The gap between filled and empty levels and change in volume per atom of 7 bismuth-doped crystals have been calculated with HSE06, using the unnamed code. The results are collected in the following table.

```
crystal  crystal structure                      defect  gap between filled and empty levels (eV)  change in volume (%)
Ta2O5                 C2/c  Bi-doped, cell of 28 atoms                                      3.27                  1.33
ZnTe              wurtzite  Bi-doped, cell of 36 atoms                                      0.00                  2.65
AuSbTe                C2/c  Bi-doped, cell of 36 atoms                                      0.00                 -0.79
CaSnO3                 R-3  Bi-doped, cell of 40 atoms                                      1.12                  1.59
GaN               wurtzite  Bi-doped, cell of 36 atoms                                      1.73                  3.58
BaZrO3              I4/mcm  Bi-doped, cell of 40 atoms                                      0.00                  1.37
CdSnO3                Pnma  Bi-doped, cell of 40 atoms                                      0.00                  2.04
```

The smallest change in volume per atom was calculated for Bi-doped AuSbTe and the largest for Bi-doped GaN, with values of -0.79 % and 3.58 % respectively. Across these crystals, the change in volume per atom gives no clear indication of the gap between filled and empty levels.